### Calculated change in volume per atom and distance to the site's neighbours of point defects in crystals that contain aluminium

Listed here are change in volume per atom and distance to the site's neighbours for 12 point defects in crystals that contain aluminium. They were obtained from calculations with MACE at the MACE-MPA-0 level.

```
crystal,crystal structure,defect,change in volume (%),mean distance to neighbours (Å)
AlGaIn2As4,R3m,25% Ge,-1.269,2.57
AlInBAs3,P3m1,"Cd-doped, cell of 24 atoms",-0.412,2.59
AlAs,zinc blende,"Fe-doped, cell of 54 atoms",-0.251,2.42
CaAl2Si2,P-3m1,16.7% Ga,0.025,2.53
ThAl8Pd4,I4/mmm,6.25% Zn,0.218,2.71
AlBN2,R3m,"Ga-doped, cell of 28 atoms",0.750,1.88
AlN,rock salt,3.7% C,1.052,2.01
AlInAs2,I-42d,25% Pb,1.889,2.78
Al2Cu,I4/mcm,6.25% Sb,2.969,3.05
AlBSb2,R3m,"Zn-doped, cell of 28 atoms",3.594,2.68
TiAlRu2,P4/mmm,25% Ag,3.937,2.72
AlGa2N3,I-4m2,"S-doped, cell of 30 atoms",4.211,2.29
```

No clear dependence of the change in volume per atom on the distance to the site's neighbours can be read from the table. Splitting the table by whether the crystals contain arsenic gives mean changes in volume per atom of −0.011 % for those 4 crystals and 2.095 % for the others. At the upper end of the change in volume per atom range is S-doped AlGa2N3 with 4.211 %. At the lower end is AlGaIn2As4 with 25% Ge with −1.269 %. ThAl8Pd4 with 6.25% Zn (distance to the site's neighbours 2.71 Å) and TiAlRu2 with 25% Ag (distance to the site's neighbours 2.72 Å) are nearly matched in distance to the site's neighbours. Their changes in volume per atom, 0.218 % and 3.937 %, are not.